## Calculated density of states near the Fermi level and work function of films with (311) faces

The table below lists the density of states near the Fermi level and work function of 15 films with (311) faces, all calculated with PBEsol in Quantum ESPRESSO.

| crystal | crystal structure | film | DOS within 0.2 eV of the Fermi level (states/eV per atom) | work function (eV) |
|---|---|---|---|---|
| Sr(311) | bcc | 8.0 Å | 1.492 | 2.53 |
| Nb(311) | bcc | 4.0 Å | 1.323 | 3.99 |
| Mo(311) | bcc | 4.7 Å | 1.229 | 4.02 |
| Al3NiPt2(311) | – | 7 Å, Ni at the surface | 0.441 | 4.30 |
| Fe2Pd7(311) | – | 10 Å, Fe at the surface | 1.103 | 4.30 |
| Al(311) | – | 11 Å, Al at the surface | 0.426 | 4.32 |
| Al3InPt2(311) | – | 7 Å, In at the surface | 0.530 | 4.38 |
| Ag2Au5(311) | – | 9 Å, Ag at the surface | 0.319 | 4.52 |
| Co2Pd7(311) | – | 10 Å, Co at the surface | 1.494 | 4.63 |
| Cu(311) | fcc | 7.5 Å | 0.339 | 4.64 |
| Al2Au5(311) | – | 9 Å, Al at the surface | 0.370 | 4.65 |
| Rh(311) | fcc | 3.4 Å | 1.963 | 4.82 |
| Cu2Pd7(311) | – | 10 Å, Cu at the surface | 1.661 | 4.90 |
| Au(311) | fcc | 8.6 Å | 0.321 | 5.16 |
| Au5Pt2(311) | – | 9 Å, Pt at the surface | 0.570 | 5.50 |

As for the density of states near the Fermi level, the two ends of the range are marked by Rh(311) with 1.963 states/eV per atom and by Ag2Au5(311) with 0.319 states/eV per atom. A plot of the density of states near the Fermi level against the work function would show the points scattered without a clear trend. With work functions of 4.63 eV and 4.64 eV, Co2Pd7(311) and Cu(311) are practically alike in this respect, but their densities of states near the Fermi level of 1.494 states/eV per atom and 0.339 states/eV per atom are clearly apart.